The following table gathers 18 crystals that contain indium, together with their band gaps as calculated at the HSE06 level in the unnamed plane-wave code. The crystal structures used here had been relaxed beforehand with r2SCAN. The mean atomic mass in the table is not a result of the calculations, since it follows directly from the chemical formula.

```
crystal               band gap (eV)  mean atomic mass (u)
Ga2In5P7 (R3m)                  1.4                  66.5
In3Ag5O4 (P2)                   0.0                  79.0
Sc2GaIn2N5 (C2/m)               2.5                  45.9
AlGa3InSb5 (R3m)                0.5                  96.0
In4As3P (P-43m)                 0.6                  89.4
Al2In3N5 (I-4m2)                1.5                  46.8
GaInO3 (R32)                    3.4                  46.5
GaIn5BiP5 (Pmm2)                0.0                  84.0
InBiS2 (P2_1/m)                 0.0                  97.0
In7Sb3As4 (R3m)                 0.0                 104.9
CrIn2TeO8 (Cmmm)                2.0                  44.8
Lu2Sc2Ga2InN7 (Imm2)            2.2                  56.6
Al2In3As5 (I-4m2)               1.2                  77.3
LaInO (P4/nmm)                  0.0                  89.9
NbInO4 (P2/c)                   4.8                  45.3
In8Ge2Sb4SeS (Amm2)             0.2                 103.9
In2Ir (P4/mmm)                  0.0                 140.6
YAl2InO6 (Cm)                   4.4                  35.4
```

A mean band gap of 2.4 eV is found for the 6 crystals that contain oxygen, against 0.8 eV for all the others. There is a general tendency in the table for the mean atomic mass to decrease as the band gap increases. Contrary to this tendency, AlGa3InSb5 has a larger band gap than In3Ag5O4 (0.5 eV against 0.0 eV), while its mean atomic mass is higher (96.0 u against 79.0 u). A further exception is In8Ge2Sb4SeS. Its band gap of 0.2 eV is larger than that of GaIn5BiP5, which has 0.0 eV, but its mean atomic mass is higher, at 103.9 u compared with 84.0 u.